The table lists the net spin moment per atom, formation energy, density and volume per atom of 8 crystals of four elements, calculated with PBEsol in VASP.

| crystal | net moment per atom (μB) | formation energy (eV/atom) | density (g/cm³) | volume per atom (Å³) |
|---|---|---|---|---|
| MnCo4Ni2Pt (I4/mmm) | 1.4 | 0.0062 | 11.113 | 11.265 |
| Al7Co4NiPt2 (Pm) | 0.2 | -0.7123 | 8.457 | 12.251 |
| MnFe2Co3P3 (Amm2) | 0.8 | -0.6661 | 7.584 | 10.616 |
| Eu2CuAgP2 (P-6m2) | 2.3 | -0.8760 | 7.534 | 19.737 |
| MnTl2GeTe4 (I-42m) | 0.0 | -0.1297 | 7.400 | 29.360 |
| La2NiSnO6 (P4/mmm) | 0.1 | -2.3512 | 7.353 | 12.448 |
| Ti2MnPbO6 (R3) | 0.5 | -2.3733 | 6.568 | 11.475 |
| La3TiAl2O9 (P4/mmm) | 0.0 | -3.3880 | 6.567 | 11.169 |

The table shows a broad positive relation between formation energy and density: a higher formation energy usually accompanies a higher density. A deviation: MnTl2GeTe4 has formation energy -0.1297 eV/atom and density 7.400 g/cm³, while Al7Co4NiPt2 has formation energy -0.7123 eV/atom and density 8.457 g/cm³. Although the formation energy of MnTl2GeTe4 is higher, its density is lower. Averaged over the 3 crystals that contain oxygen, the formation energy is -2.7042 eV/atom. The average over the others is -0.4756 eV/atom.